**A table of band gap, ionisation energy and electron affinity for films with (11-20) faces**

Below are 14 films with (11-20) faces with their band gap, ionisation energy and electron affinity, calculated with PBE0 using the unnamed code. Before the calculations, each structure was relaxed with PBE.

| crystal | crystal structure | film | band gap (eV) | ionisation energy (eV) | electron affinity (eV) |
|---|---|---|---|---|---|
| KYF4(11-20) | R-3m | 10.1 Å | 8.94 | 9.5 | 0.594 |
| Sc2SeC(11-20) | R3m | 5.7 Å | 2.09 | 4.3 | 2.223 |
| Si5Sn(11-20) | P3m1 | 6.0 Å, H-capped | 2.80 | 5.6 | 2.807 |
| MgTiO3(11-20) | R-3 | 10.2 Å | 5.27 | 8.3 | 3.016 |
| Ga5As2P3(11-20) | R3m | 4.0 Å | 3.15 | 6.2 | 3.103 |
| MgAlInO4(11-20) | R3m | 6.6 Å | 4.01 | 7.2 | 3.208 |
| Zn2Cd2Te3Se(11-20) | R3m | 11.1 Å | 2.72 | 6.2 | 3.456 |
| Ga3InSb4(11-20) | R3m | 11.2 Å | 1.61 | 5.2 | 3.570 |
| Ga4SbAsP2(11-20) | R3m | 10.2 Å | 1.90 | 5.5 | 3.640 |
| Al2Ga2SbAs3(11-20) | R3m | 10.4 Å | 1.84 | 5.6 | 3.779 |
| In2CS(11-20) | R3m | 7.7 Å | 1.80 | 5.6 | 3.836 |
| Cd3Hg2SeS4(11-20) | R3m | 8.5 Å | 2.65 | 6.7 | 4.058 |
| Ga2InAs2P(11-20) | P3m1 | 6.2 Å | 1.71 | 5.8 | 4.130 |
| In4P3N(11-20) | R3m | 10.2 Å | 1.76 | 5.9 | 4.173 |

The band gap is largest for KYF4(11-20) (8.94 eV) and smallest for Ga3InSb4(11-20) (1.61 eV). Crystals with a larger electron affinity tend to have a smaller band gap.

MgAlInO4(11-20) and Sc2SeC(11-20) run the other way. The electron affinity of MgAlInO4(11-20), at 3.208 eV, is larger than the 2.223 eV of Sc2SeC(11-20), yet the band gap of MgAlInO4(11-20) is larger, at 4.01 eV against 2.09 eV. Cd3Hg2SeS4(11-20) and Ga3InSb4(11-20) are another exception. Cd3Hg2SeS4(11-20) has the larger electron affinity (4.058 eV against 3.570 eV), yet its band gap is larger than that of Ga3InSb4(11-20): 2.65 eV against 1.61 eV.